Calculated values of the elastic constant C44, transverse speed of sound and mean nearest-neighbour distance for 14 crystals of space group P4/mmm are summarized below. The calculations used PET-OMat-S as implemented in UPET 0.3.1. The column for the mean atomic mass is derived from the formula rather than from the calculations.

| crystal | mean atomic mass (u) | C44 (GPa) | transverse speed of sound (km/s) | mean nearest-neighbour distance (Å) |
|---|---|---|---|---|
| In2NiSn | 102 | 2.5 | 0.95 | 2.869 |
| CsSnI2Cl | 108 | 5.4 | 1.43 | 3.231 |
| NiHg2 | 153 | 28.4 | 1.54 | 2.714 |
| Zr2NiAg | 87 | 39.7 | 1.67 | 2.833 |
| Zn2CdNi | 75 | 30.4 | 1.67 | 2.615 |
| MnFeW2 | 120 | 103.5 | 1.96 | 2.600 |
| CdPbSeS | 108 | 18.6 | 1.98 | 2.923 |
| CoPtSi4 | 61 | 45.6 | 2.58 | 2.360 |
| HfNbRu4Si4 | 79 | 45.6 | 2.66 | 2.481 |
| FeCoPd2 | 82 | 102.9 | 2.78 | 2.675 |
| Mn4Ga5Ni | 63 | 80.9 | 2.78 | 2.605 |
| FeNi | 57 | 121.6 | 3.17 | 2.503 |
| YHfN2 | 74 | 137.4 | 3.90 | 2.345 |
| TiTaC2 | 63 | 158.4 | 4.38 | 2.203 |

The transverse speed of sound and the elastic constant C44 broadly rise together: a higher transverse speed of sound usually goes with a higher elastic constant C44. An example that departs from the trend is HfNbRu4Si4. Its transverse speed of sound of 2.66 km/s lies above the 1.96 km/s of MnFeW2, yet its elastic constant C44 is lower: 45.6 GPa against 103.5 GPa. With almost equal transverse speeds of sound (1.96 km/s for MnFeW2, 1.98 km/s for CdPbSeS), the two crystals still differ distinctly in elastic constant C44: 103.5 GPa against 18.6 GPa. The values of the transverse speed of sound span a range between In2NiSn, at 0.95 km/s, and TiTaC2, at 4.38 km/s.